The volume per atom, density and formation energy given here for 10 crystals that contain carbon were obtained by calculation, with PET-MAD-S 1.6 as the method and UPET 0.3.1 as the code.

```json
[
  {"crystal": "ZrHfCN", "structure": "C2/m", "volume per atom (Å³)": 12.35, "density (g/cm³)": 9.940, "formation energy (eV/atom)": -1.592},
  {"crystal": "ZrSi2C3", "structure": "P3m1", "volume per atom (Å³)": 12.32, "density (g/cm³)": 4.120, "formation energy (eV/atom)": -0.114},
  {"crystal": "Si2Ge3Pb2C", "structure": "Cmm2", "volume per atom (Å³)": 22.80, "density (g/cm³)": 6.378, "formation energy (eV/atom)": 0.414},
  {"crystal": "Ta3AlC2", "structure": "P6_3/mmc", "volume per atom (Å³)": 13.15, "density (g/cm³)": 12.496, "formation energy (eV/atom)": -0.670},
  {"crystal": "Si3Ge4SnPbC", "structure": "Cm", "volume per atom (Å³)": 21.58, "density (g/cm³)": 5.483, "formation energy (eV/atom)": 0.316},
  {"crystal": "NbRuMoC", "structure": "P-6m2", "volume per atom (Å³)": 13.27, "density (g/cm³)": 9.448, "formation energy (eV/atom)": -0.201},
  {"crystal": "SrMgC4", "structure": "Cmmm", "volume per atom (Å³)": 16.91, "density (g/cm³)": 2.618, "formation energy (eV/atom)": 0.082},
  {"crystal": "Hf2Ta3C5", "structure": "Immm", "volume per atom (Å³)": 11.59, "density (g/cm³)": 13.749, "formation energy (eV/atom)": -0.908},
  {"crystal": "NbW3C4", "structure": "Pm-3m", "volume per atom (Å³)": 10.56, "density (g/cm³)": 13.608, "formation energy (eV/atom)": 0.022},
  {"crystal": "Cd3Pb3B2C2", "structure": "P-6m2", "volume per atom (Å³)": 19.45, "density (g/cm³)": 8.577, "formation energy (eV/atom)": 1.129}
]
```

In general, a higher formation energy goes along with a larger volume per atom in these crystals, with some exceptions. The tendency does not hold for NbW3C4 and ZrHfCN. Here the crystal with the higher formation energy is NbW3C4 (0.022 eV/atom against −1.592 eV/atom), but the volume per atom of NbW3C4 (10.56 Å³) is smaller than that of ZrHfCN (12.35 Å³). The 3 crystals that contain lead have a mean formation energy of 0.620 eV/atom, while the remaining crystals average −0.483 eV/atom. Looking at the formation energy column, Cd3Pb3B2C2 stands at the top with 1.129 eV/atom, whereas ZrHfCN, at −1.592 eV/atom, has the lowest formation energy of the table.